Computed density and volume per atom for crystals of two elements

For 6 crystals of two elements, the density and volume per atom were obtained from WC calculations in SIESTA and are collected in the following table. No calculation is involved in the mean atomic mass, which is fixed by the formula of each compound.

```
crystal    structure  density (g/cm³)  mean atomic mass (u)  volume per atom (Å³)
HgTe     zinc blende             7.70                   164                  35.4
CdS        rock salt             6.14                    72                  19.5
SrO        rock salt             5.09                    52                  16.9
ZnS           P6_3mc             4.09                    49                  19.8
TiS          WC type             4.90                    40                  13.6
Ti2O       CdI2 type             5.24                    37                  11.8
```

Crystals with a larger volume per atom tend to have a higher mean atomic mass as well. This tendency does not hold for ZnS and CdS. Although ZnS has the larger volume per atom of the two (19.8 Å³ against 19.5 Å³), its mean atomic mass, 49 u, is lower than that of CdS, 72 u.